## Computed minimum optical phonon frequency and formation energy for a set of crystals that contain gold

This table reports calculated minimum optical phonon frequency and formation energy for 13 crystals that contain gold. All values come from PET-OMat-S calculations performed in UPET 0.3.1.

```
crystal,structure,min. optical phonon at Γ (cm⁻¹),formation energy (eV/atom)
LaGaAu,P6_3/mmc,14.1,-0.7816
Al2CoAu,Heusler,98.8,-0.3295
CsKAu2,P4/mmm,30.7,-0.3172
AgAuPdSn,Pm,39.4,-0.2250
Mn2CoAuP2,Pmn2_1,13.9,-0.1689
Au5PdSn2,Pmm2,15.9,-0.1577
In4AgAu,P4/mmm,51.4,-0.1503
CoAuSn2,Pmma,24.2,-0.1126
In2AgAu3,C2/m,-27.9,-0.0979
Au4Pd,C2/m,67.7,-0.0766
In2Ni3Au,P6/mmm,33.0,-0.0501
AuHg3,Pm-3n,-33.1,0.1359
Ag2AuIr,Pmm2,39.1,0.2571
```

For the crystals listed, minimum optical phonon frequency and formation energy appear to be unrelated, at least in any clear way. Of all entries, Ag2AuIr has the highest formation energy and LaGaAu the lowest formation energy, at 0.2571 eV/atom and −0.7816 eV/atom respectively. AgAuPdSn and Ag2AuIr have nearly the same minimum optical phonon frequency (39.4 cm⁻¹ and 39.1 cm⁻¹), yet their formation energy values differ clearly, at −0.2250 eV/atom against 0.2571 eV/atom.

Negative entries in the phonon frequency table represent imaginary frequencies. Their presence shows that the structure is not stable in the form considered.